**Table of density of states near the Fermi level and mean nearest-neighbour distance for crystals that contain nitrogen**

The table below lists the density of states near the Fermi level and mean nearest-neighbour distance of 12 crystals that contain nitrogen, as I calculated them with optB86b-vdW in VASP 6.6.1.

```
crystal,structure,DOS within 0.2 eV of the Fermi level (states/eV per atom),mean nearest-neighbour distance (Å)
TiMoN2,P4/mmm,0.59,2.1336
Zr2SN,P4/mmm,0.54,2.4583
TiWN2,P4/mmm,0.53,2.1413
TiNbN2,P4/mmm,0.47,2.1547
NbMo2CN2,P3m1,0.33,2.1805
TiMoN2,P-3m1,0.30,2.1390
NbN,wurtzite,0.29,1.9927
Nb3CN2,Amm2,0.26,2.1058
MgZr2IN3,P4/mmm,0.23,2.3045
Ta2VN3,Amm2,0.10,2.1667
TaNb3N4,P-6m2,0.08,2.2242
ScN,rock salt,0.02,2.2462
```

In these data the density of states near the Fermi level shows no clear dependence on the mean nearest-neighbour distance. I would point to TiMoN2 (P4/mmm) and TiMoN2 (P-3m1), whose mean nearest-neighbour distance is 2.1336 Å and 2.1390 Å, nearly the same, while the density of states near the Fermi level is 0.59 states/eV per atom for TiMoN2 (P4/mmm) and 0.30 states/eV per atom for TiMoN2 (P-3m1).